Crystals that contain molybdenum: volume per atom, Fermi velocity and formation energy

This table holds calculated volume per atom, Fermi velocity and formation energy for 12 crystals that contain molybdenum. The method is PBEsol, and the program is the unnamed code. The mean atomic mass is not a calculated result. It follows from the formula.

\begin{tabular}{lrrrr}
\hline
crystal & mean atomic mass (u) & volume per atom (Å³) & mean Fermi velocity (×10⁵ m/s) & formation energy (eV/atom) \\
\hline
TaMoCN (P4/mmm) & 75.7 & 10.367 & 6.5 & -0.499 \\
TaMoC2 (R-3m) & 75.2 & 10.551 & 6.2 & -0.303 \\
MoP (NiAs type) & 63.5 & 14.134 & 6.0 & -0.710 \\
MoS3 (ReO3 type) & 48.0 & 24.842 & 5.5 & -0.037 \\
NbPtMo2 (P4/mmm) & 120.0 & 15.671 & 5.2 & -0.167 \\
NbMoN2 (Pmm2) & 54.2 & 10.258 & 4.7 & -0.931 \\
NbVMo (I4mm) & 79.9 & 15.193 & 4.6 & -0.067 \\
Mo2SiP (P-6m2) & 62.7 & 14.328 & 4.4 & -0.582 \\
HfMoSi (P3m1) & 100.8 & 17.311 & 4.2 & -0.120 \\
AgMo (Pmma) & 101.9 & 15.795 & 3.9 & 0.480 \\
AlNi2Mo (Heusler) & 60.1 & 12.464 & 3.3 & -0.199 \\
TiMoGe (P3m1) & 72.1 & 16.127 & 2.8 & -0.051 \\
\hline
\end{tabular}

The formation energy is highest for AgMo, at 0.480 eV/atom, and lowest for NbMoN2, at -0.931 eV/atom. The volume per atom is mostly larger where the formation energy is higher. TaMoCN and MoP break the pattern. The formation energy of TaMoCN is higher (-0.499 eV/atom against -0.710 eV/atom), but its volume per atom is smaller (10.367 Å³ against 14.134 Å³).